**Calculated distance to the site's neighbours and change in volume per atom of point defects in crystals that contain phosphorus**

The table holds calculated distance to the site's neighbours and change in volume per atom of 12 point defects in crystals that contain phosphorus. Method: PBEsol. Program: SIESTA.

```
crystal   crystal structure                                             defect  mean distance to neighbours (Å)  change in volume (%)
In2SbP                  R3m                                              25% S                             2.71                  1.89
Ti2PBr                P-6m2                                              25% S                             2.57                 -2.64
SnP               rock salt                         Al-doped, cell of 32 atoms                             2.64                 -1.47
TaNbP2                 Imm2                                           8.33% Si                             2.54                  0.46
CdP2                 Pna2_1                                             25% Au                             2.43                 -3.54
AlInSbP                Pmm2                         Si-doped, cell of 32 atoms                             2.51                  0.41
Ga2PN                  P3m1  11.1% S, −4.5% biaxial strain in the (0001) plane                             2.33                  0.02
Cs2P3                  Fmmm                          K-doped, cell of 30 atoms                             3.46                 -1.10
Cu3PSe4              Pmn2_1                         Sn-doped, cell of 32 atoms                             2.58                  2.32
TaP                  I4_1md                                             25% Nb                             2.52                  0.17
Al2B3PN4               Imm2                                           6.67% Si                             1.81                  1.49
Ga3SbAsP               P3m1                                           8.33% Sn                             2.71                  3.13
```

The change in volume per atom is largest for Ga3SbAsP with 8.33% Sn (3.13 %) and smallest for CdP2 with 25% Au (-3.54 %). In this table, the distance to the site's neighbours does not follow the change in volume per atom in any clear way.